## Crystals of space group Pm-3m and their calculated Debye temperature and entropy at 298 K

This table covers 20 crystals of space group Pm-3m. For each crystal it gives the Debye temperature and entropy at 298 K. The values come from calculations with PET-OMAD-S, run in UPET.

\begin{tabular}{lrr}
\hline
crystal & elastic Debye temperature (K) & entropy at 298 K (J/(K·mol of atoms)) \\
\hline
SrCa3O4 & 578 & 23.35 \\
LaRh3B & 327 & 33.19 \\
ZrHf3C4 & 523 & 19.92 \\
Sr3CaF8 & 401 & 26.64 \\
Li3AgBr4 & 221 & 42.22 \\
Ni3PtSi8 & 345 & 23.34 \\
Co3NiSi8 & 575 & 19.42 \\
Ba3SrF8 & 280 & 31.74 \\
Li8SeS3 & 501 & 21.46 \\
ZrHf3N4 & 518 & 21.52 \\
Mg3ZnO4 & 789 & 16.24 \\
Ba3SrS4 & 260 & 39.33 \\
Mg4Se3S & 413 & 32.02 \\
Ca3GeN & 432 & 31.42 \\
Y4BiAs3 & 290 & 37.62 \\
Rb3KI4 & 109 & 59.11 \\
Ca3TlN & 289 & 34.75 \\
CsRb3Br4 & 131 & 56.06 \\
LuRh3B & 346 & 32.74 \\
Cs3RbF4 & 181 & 46.00 \\
\hline
\end{tabular}

As a rule, a higher Debye temperature goes with a lower entropy at 298 K in this table. SrCa3O4 and Li8SeS3 form an exception. SrCa3O4 has the higher Debye temperature of the two, with 578 K against 501 K. Its entropy at 298 K, however, is higher, with 23.35 J/(K·mol of atoms) against 21.46 J/(K·mol of atoms). Mg3ZnO4 has the highest Debye temperature in the table, at 789 K. Rb3KI4 has the lowest, at 109 K.